Crystals of space group Cm: calculated density and volume per atom

The table lists the density and volume per atom of 8 crystals of space group Cm, calculated with MACE-MPA-0 in MACE. The mean atomic mass follows from the formula alone and does not depend on the calculations.

| crystal | density (g/cm³) | volume per atom (Å³) | mean atomic mass (u) |
|---|---|---|---|
| Al4Sb2AsP | 3.727 | 25.5 | 57 |
| Si5Ge6Sn | 4.225 | 22.8 | 58 |
| Li2HgSiTeSe3 | 4.787 | 26.3 | 76 |
| Sc3Al2InN6 | 4.991 | 10.7 | 32 |
| Zn3Sn2Se4S | 5.500 | 23.6 | 78 |
| MgHg3Te4 | 6.468 | 36.5 | 142 |
| ZnHg3Se4 | 7.031 | 29.0 | 123 |
| CdSnO3 | 7.048 | 13.2 | 56 |

MgHg3Te4 has the largest volume per atom in the table, and Sc3Al2InN6 has the smallest volume per atom. The volume per atom mostly increases together with the mean atomic mass.

The trend does not hold for Si5Ge6Sn and Al4Sb2AsP. Although the mean atomic mass of Si5Ge6Sn is higher (58 u compared with 57 u), its volume per atom is smaller, at 22.8 Å³ against 25.5 Å³. Separating the 3 crystals that contain mercury from the rest gives a mean volume per atom of 30.6 Å³ for this group and 19.2 Å³ for the remainder. Al4Sb2AsP and CdSnO3 have nearly the same mean atomic mass (57 u and 56 u) but clearly different values of the volume per atom (25.5 Å³ and 13.2 Å³).